A look at lattice parameter b and lattice parameter a in crystals of space group P2/m that contain germanium

The table below lists the lattice parameter b and lattice parameter a of 6 crystals of space group P2/m that contain germanium, all calculated with GFN1-xTB in tblite.

```
crystal	b (Å)	a (Å)
GeSn3	4.4756	7.666
SiGeSn2	4.2389	7.415
Ge5Sn	4.1718	7.198
Ge3Sn	4.1971	6.881
SiGe3	4.0483	6.689
Si3Ge	3.9866	6.581
```

Here lattice parameter b and lattice parameter a go hand in hand. Where the lattice parameter b is larger, the lattice parameter a is usually larger too. Ge3Sn and Ge5Sn go against this trend. Ge3Sn has the larger lattice parameter b (4.1971 Å against 4.1718 Å), yet its lattice parameter a is smaller, at 6.881 Å against 7.198 Å. GeSn3 has the largest lattice parameter a in the table, at 7.666 Å, and Si3Ge the smallest, at 6.581 Å.